### Table of density of states near the Fermi level and distance to the site's neighbours for point defects in crystals that contain selenium

For 7 point defects in crystals that contain selenium, I calculated the density of states near the Fermi level and distance to the site's neighbours with PBEsol in VASP. The results are in the table below.

```
crystal    crystal structure                      defect  DOS within 0.4 eV of the Fermi level (states/eV per atom)  mean distance to neighbours (Å)
NiSe2                   Pa-3   S-doped, cell of 24 atoms                                                        0.6                            2.356
Ni4As3Se5                 R3  Pd-doped, cell of 24 atoms                                                        0.5                            2.504
TaSe2                      –             12.5% Cl, sheet                                                        0.5                            2.567
PtSeS                      –               25% As, sheet                                                        0.4                            2.439
PdTeSe                  P3m1  Br-doped, cell of 27 atoms                                                        0.4                            2.630
TiSe2                      –             8.33% Bi, sheet                                                        0.3                            2.827
Ta2PdSe6                   –             5.56% Cl, sheet                                                        0.2                            2.636
```

There is a general tendency for the distance to the site's neighbours to be smaller where the density of states near the Fermi level is higher. For TaSe2 with 12.5% Cl and PtSeS with 25% As the tendency is reversed. The density of states near the Fermi level is 0.5 states/eV per atom for TaSe2 with 12.5% Cl and 0.4 states/eV per atom for PtSeS with 25% As, while the distance to the site's neighbours is 2.567 Å and 2.439 Å, so that the distance to the site's neighbours of TaSe2 with 12.5% Cl is larger despite its higher density of states near the Fermi level.